The table below lists the mean nearest-neighbour distance, density and formation energy of 6 crystals that contain tin. All values were calculated with MACE-MPA-0 in MACE.

| crystal | mean nearest-neighbour distance (Å) | density (g/cm³) | formation energy (eV/atom) |
|---|---|---|---|
| TiSiSn2O8 (P3m1) | 1.752 | 2.4 | -2.206 |
| Ge3SnO8 (Pmmm) | 1.926 | 6.1 | -1.741 |
| La4Sn2Pb (I-42d) | 3.275 | 7.0 | -0.739 |
| Fe4Si3Sn (R3) | 2.347 | 7.2 | -0.219 |
| CoCuSn2 (P-3m1) | 2.572 | 8.3 | -0.025 |
| HfNiSn (half-Heusler) | 2.645 | 10.4 | -0.629 |

In most cases, a higher formation energy was accompanied by a higher density. A comparison of Fe4Si3Sn and HfNiSn gave a contrary result: Fe4Si3Sn had a higher formation energy (-0.219 eV/atom, against -0.629 eV/atom for HfNiSn), but its density was lower (7.2 g/cm³, against 10.4 g/cm³). Of the crystals in the table, HfNiSn had the highest density, at 10.4 g/cm³, and TiSiSn2O8 the lowest, at 2.4 g/cm³.